Below are 19 crystals that contain sulfur. Their Debye temperature, Young's modulus and longitudinal speed of sound were calculated using PBEsol as implemented in VASP.

| crystal | structure | elastic Debye temperature (K) | Young's modulus (GPa) | longitudinal speed of sound (km/s) |
|---|---|---|---|---|
| TeSO6 | R-3 | 769.9 | 312 | 7.6 |
| YScS2 | P4/mmm | 429.0 | 133 | 6.3 |
| OsS2 | Pnnm | 495.3 | 315 | 6.3 |
| Y4SeS3 | Pm-3m | 347.6 | 114 | 5.5 |
| Y4As2S3 | P-6m2 | 303.7 | 83 | 5.0 |
| Zn3Se2S | I-4m2 | 293.9 | 79 | 4.7 |
| PdSbS | P2_13 | 284.1 | 104 | 4.6 |
| Zn4Se3S | P-43m | 288.1 | 78 | 4.6 |
| In2Cu2SeS3 | C2 | 267.2 | 68 | 4.5 |
| NdS | rock salt | 298.2 | 106 | 4.5 |
| ScAg2SbS4 | P2/m | 247.1 | 59 | 4.5 |
| Ba3SrS4 | Pm-3m | 268.9 | 69 | 4.5 |
| Zn2HgS3 | I-4m2 | 260.4 | 70 | 4.4 |
| BeHgS2 | R3m | 274.6 | 76 | 4.3 |
| AgAsS | Pnma | 191.9 | 38 | 3.8 |
| Mg2ZnHgTe2S2 | Fmm2 | 205.8 | 45 | 3.8 |
| RbKS3 | Cmc2_1 | 212.2 | 25 | 3.4 |
| Rb4SnS4 | P-43m | 161.8 | 21 | 2.9 |
| Li3NbTeS3 | R3m | 166.4 | 15 | 2.8 |

Crystals with a higher Debye temperature tend to have a higher longitudinal speed of sound as well. Compare BeHgS2 and ScAg2SbS4: 274.6 K against 247.1 K for the Debye temperature, but 4.3 km/s against 4.5 km/s for the longitudinal speed of sound, so the longitudinal speed of sound of BeHgS2 is lower despite its higher Debye temperature. NdS and PdSbS go against the tendency too. Although the Debye temperature of NdS (298.2 K) is higher than that of PdSbS (284.1 K), the longitudinal speed of sound of NdS (4.5 km/s) is lower than that of PdSbS (4.6 km/s). The mean longitudinal speed of sound is 5.6 km/s for the 3 crystals that contain yttrium and 4.5 km/s for the others. The longitudinal speed of sound ranges from 2.8 km/s for Li3NbTeS3 to 7.6 km/s for TeSO6.